Below are the entropy at 298 K, elastic constant C33 and elastic constant C12 of 8 crystals of space group R3m. None of these numbers are measured. They come from PBEsol calculations done in Quantum ESPRESSO 7.5.

```
crystal   entropy at 298 K (J/(K·mol of atoms))  C33 (GPa)  C12 (GPa)
ZnHgS2                                     36.6     122.55      48.09
HgZnTe2                                    47.0      80.93      32.91
Al2PN                                      16.8     272.00      63.00
TiNbC                                      19.7     274.56     135.93
ZnCdTeSe                                   42.8      91.23      34.09
ZnCdTe2                                    44.1      81.62      32.17
AlBAsN                                     13.9     351.14      71.87
GaBAs2                                     24.8     227.35      45.37
```

The entropy at 298 K is highest for HgZnTe2, with 47.0 J/(K·mol of atoms), and lowest for AlBAsN, with 13.9 J/(K·mol of atoms). On the whole, the elastic constant C33 goes down as the entropy at 298 K goes up: where the entropy at 298 K is higher, the elastic constant C33 is usually lower. The trend does not hold everywhere. TiNbC has a higher entropy at 298 K than Al2PN (19.7 J/(K·mol of atoms) vs. 16.8 J/(K·mol of atoms)), and still its elastic constant C33 (274.56 GPa) is higher than that of Al2PN (272.00 GPa).